# Calculated values of minimum direct gap, electron affinity, surface energy and mean nearest-neighbour distance for films that contain oxygen

Listed below are the minimum direct gap, electron affinity, surface energy and mean nearest-neighbour distance of 9 films that contain oxygen, as calculated with PBEsol in Quantum ESPRESSO 7.5.

```
crystal         crystal structure    film  minimum direct gap (eV)  electron affinity (eV)  surface energy (J/m²)  mean nearest-neighbour distance (Å)
SiGeO4(010)                    Pc  10.2 Å                    3.658                   4.408                    1.3                                 1.65
PdAs2O6(11-20)              P-31m   9.8 Å                    0.218                   6.386                    0.9                                 1.85
Li2SnO3(100)               Cmc2_1   5.0 Å                    2.509                   3.711                    0.6                                 1.90
LiGaO2(001)              I4_1/amd   8.5 Å                    2.091                   4.124                    1.1                                 1.97
LaGaO3(11-20)                R-3c   5.5 Å                    3.058                   2.988                    1.0                                 2.00
SnO2(001)                    Pa-3   7.7 Å                    0.838                   6.439                    1.6                                 2.02
HfO2(010)                  Pca2_1  10.0 Å                    3.692                   3.473                    2.0                                 2.05
Sc2O3(100)                   C2/m  17.2 Å                    3.529                   2.461                    1.2                                 2.05
YOF(100)                   P4/nmm   7.6 Å                    4.490                   1.314                    1.0                                 2.17
```

Crystals with a larger minimum direct gap tend to have a smaller electron affinity. One deviation is seen for SiGeO4(010) compared with Li2SnO3(100): the minimum direct gap is larger for SiGeO4(010) (3.658 eV) than for Li2SnO3(100) (2.509 eV), whereas the electron affinity of SiGeO4(010) (4.408 eV) is larger than that of Li2SnO3(100) (3.711 eV). A further exception is given by HfO2(010) and Sc2O3(100): HfO2(010) has the larger minimum direct gap (3.692 eV against 3.529 eV), yet its electron affinity of 3.473 eV is larger than that of Sc2O3(100) (2.461 eV). Values of the minimum direct gap range from 0.218 eV for PdAs2O6(11-20) to 4.490 eV for YOF(100).